## Electron affinity, ionisation energy and surface energy across films with (10-10) faces

The table below lists the electron affinity, ionisation energy and surface energy of 9 films with (10-10) faces, calculated with PBE in Quantum ESPRESSO.

```
crystal         crystal structure    film  electron affinity (eV)  ionisation energy (eV)  surface energy (J/m²)
Ba3BiN(10-10)            P6_3/mmc   6.7 Å                    2.66                    3.11                  0.360
VGaC2(10-10)               P6_3mc  11.4 Å                    3.67                    3.87                  1.600
Pb3Te2S(10-10)              P-3m1   3.9 Å                    4.09                    4.12                  0.433
MgZnO2(10-10)                R-3m   4.4 Å                    3.22                    4.16                  1.690
InSb(10-10)              wurtzite  12.1 Å                    4.05                    4.54                  0.298
CuCl(10-10)              wurtzite  16.6 Å                    4.24                    5.15                 −0.130
BN(10-10)                wurtzite   4.4 Å                    1.21                    5.76                 −0.422
GaInS3(10-10)                 R32   3.7 Å                    4.52                    6.29                  0.004
Rb2SnF6(10-10)              P-3m1  21.4 Å                    2.19                    7.42                  0.158
```

- In most cases, a crystal with a higher ionisation energy has a lower surface energy, though this should be read as a tendency rather than a strict rule.
- Looking closely, MgZnO2(10-10) and Ba3BiN(10-10) do not fit the pattern. The ionisation energy is 4.16 eV for MgZnO2(10-10) and 3.11 eV for Ba3BiN(10-10), while the surface energy is 1.690 J/m² for MgZnO2(10-10) and 0.360 J/m² for Ba3BiN(10-10), so the surface energy of MgZnO2(10-10) is higher.
- Although the ionisation energy of Pb3Te2S(10-10), 4.12 eV, is close to that of MgZnO2(10-10), 4.16 eV, the surface energy of the two is clearly different: 0.433 J/m² against 1.690 J/m².
- The surface energy is highest for MgZnO2(10-10), where it reaches 1.690 J/m², and lowest for BN(10-10), where it comes to −0.422 J/m².